# Density and volume per atom of crystals that contain palladium

Here we compare 8 crystals that contain palladium by their density and volume per atom. Every value comes from a PBEsol calculation in GPAW.

| crystal | structure | density (g/cm³) | volume per atom (Å³) |
|---|---|---|---|
| AuPdBi4Sb4 | C222 | 10.086 | 26.776 |
| BaPdS2 | Imma | 5.869 | 21.777 |
| PdPtAs4 | C2 | 8.547 | 19.466 |
| CaPd2Ge2 | I4/mmm | 7.157 | 18.477 |
| TiZnCdPd | Pmm2 | 8.655 | 15.927 |
| GaPd2 | Pnma | 10.903 | 14.345 |
| Mn2ZnPd | P4/mmm | 8.538 | 13.696 |
| MnCoPd | I4mm | 9.731 | 12.530 |

The density ranges from 5.869 g/cm³ for BaPdS2 up to 10.903 g/cm³ for GaPd2. This set of crystals reveals no clear connection between the volume per atom and the density. The density of a crystal is the mean atomic mass divided by the volume per atom. In units of u and Å³, this ratio times 1.6605 gives g/cm³.